**Films with (010) faces: surface energy, band gap, ionisation energy and electron affinity**

This page collects 12 films with (010) faces together with their surface energy, band gap, ionisation energy and electron affinity, which we calculated with r2SCAN+D3(BJ)-ATM using the unnamed plane-wave code.

```
crystal          crystal structure    film  surface energy (J/m²)  band gap (eV)  ionisation energy (eV)  electron affinity (eV)
TaNO(010)                   P2_1/c   7.6 Å                   3.61           0.95                    3.21                     2.3
SrCa4O5(010)                  C2/m   5.1 Å                   1.87           1.83                    3.29                     1.5
Na2LiRh3O6(010)               C2/m  14.1 Å                   2.22           0.18                    3.62                     3.4
SrCaZn4P4(010)                C2/m   4.0 Å                   0.88           1.93                    4.42                     2.5
Na5LiC6(010)                  Imm2  12.1 Å                   0.54           3.72                    4.89                     1.2
RuPSe(010)                  P2_1/c   5.9 Å                   1.44           0.36                    5.07                     4.7
AlGa3As2P2(010)                 Cm   5.9 Å                   1.01           0.62                    5.52                     4.9
Ta2O5(010)                    Cmmm   6.5 Å                   0.93           2.43                    5.90                     3.5
In2O3(010)                    Pbcn   8.3 Å                   1.72           0.80                    6.54                     5.7
NbVO5(010)                      Cm   9.2 Å                   0.81           2.07                    7.01                     4.9
LaTaO4(010)                   P2/c  17.0 Å                   0.84           4.40                    7.04                     2.6
HfSiO4(010)                   Cmmm   6.5 Å                   1.30           2.65                    7.59                     4.9
```

As a rule of thumb for this table, a higher surface energy goes along with a smaller band gap, though not in every case. TaNO(010) and RuPSe(010) break the pattern: TaNO(010) has the higher surface energy of the two (3.61 J/m² versus 1.44 J/m²), and still its band gap (0.95 eV) is larger than that of RuPSe(010) (0.36 eV). Looking at the band gap, the values span from 0.18 eV for Na2LiRh3O6(010) to 4.40 eV for LaTaO4(010).